The table lists 7 films with (110) faces that contain sulfur with their mean nearest-neighbour distance and surface energy. All values were calculated with PET-OMat-S in UPET 0.3.1.

```
crystal         crystal structure    film  mean nearest-neighbour distance (Å)  surface energy (J/m²)
HgS(110)              zinc blende  12.5 Å                                2.526                   0.16
MgHgS2(110)                P4/mmm   8.0 Å                                2.646                   0.24
GaCuS2(110)                 I-42d   5.6 Å                                2.248                   0.41
ZnS(110)              zinc blende   5.7 Å                                2.299                   0.45
ReMoTe2S2(110)               Imm2  10.0 Å                                2.478                   0.55
PbS(110)                rock salt   6.4 Å                                2.931                   0.58
IrSbS(110)                 Pmn2_1  12.1 Å                                2.440                   0.91
```

IrSbS(110) has the highest surface energy, with 0.91 J/m². HgS(110) has the lowest, with 0.16 J/m². The mean nearest-neighbour distance and the surface energy show no clear relation in this table.